Below are mean nearest-neighbour distance and energy above the bulk for 11 sheets that contain selenium. The values were computed with PBE+D3(BJ), using VASP 6.6.1.

```
crystal              form  mean nearest-neighbour distance (Å)  energy above the bulk (J/m²)
Hf4Te4SeS3   single layer                                2.661                         0.433
Sb4Te3Se2S   single layer                                2.891                         0.440
Ga3In3Se4S2      2 layers                                2.509                         0.309
GaIn2Se3         2 layers                                2.580                         0.310
HfSn2Se5S        2 layers                                2.644                         0.364
YInSe2S          2 layers                                2.703                         0.369
VSe2             4 layers                                2.469                         0.612
Bi4Se3S3         2 layers                                2.812                         0.377
HfPtTeSe3        2 layers                                2.589                         0.515
ZrTiTeSe3    single layer                                2.625                         0.504
YGaSe3       single layer                                2.532                         0.446
```

Energy above the bulk: maximum 0.612 J/m² (VSe2), minimum 0.309 J/m² (Ga3In3Se4S2). No clear connection between mean nearest-neighbour distance and energy above the bulk is apparent here. The 3 crystals that contain indium have a mean energy above the bulk of 0.329 J/m², the others one of 0.461 J/m². GaIn2Se3 and HfPtTeSe3 have nearly the same mean nearest-neighbour distance (2.580 Å and 2.589 Å) but clearly different energies above the bulk (0.310 J/m² and 0.515 J/m²).